### Calculated densities of crystals of space group P3m1 that contain oxygen

For 9 crystals of space group P3m1 that contain oxygen, the densities were determined by calculation. The method was optB88-vdW and the code was SIESTA 5.4.2. The mean atomic mass requires no calculation, as it is fixed by the chemical formula.

| crystal | mean atomic mass (u) | density (g/cm³) |
|---|---|---|
| LaYO3 | 55.2 | 6.03 |
| TiPbCO | 70.8 | 6.98 |
| ZrHgCO | 80.0 | 7.57 |
| VAl2SbO8 | 29.6 | 2.11 |
| LiAlO2 | 16.5 | 2.65 |
| Ta2SeO3 | 81.5 | 9.27 |
| Sr3ZrTiRuO9 | 43.1 | 5.54 |
| Ga2CO | 41.9 | 5.35 |
| ZnGe2SnO5 | 45.5 | 5.07 |

On the whole, the data show a positive tendency, with a higher density mostly found alongside a higher mean atomic mass. Comparing VAl2SbO8 with LiAlO2 illustrates a departure from the trend. With a mean atomic mass of 29.6 u against 16.5 u, VAl2SbO8 might be expected to follow the pattern, yet its density of 2.11 g/cm³ is lower than the 2.65 g/cm³ found for LiAlO2.

The lower density of VAl2SbO8 relative to LiAlO2, despite its heavier atoms, arises entirely from its larger volume per atom (23.218 Å³ against 10.318 Å³). Ta2SeO3 shows the highest density of the set (9.27 g/cm³). At the other end lies VAl2SbO8, with 2.11 g/cm³.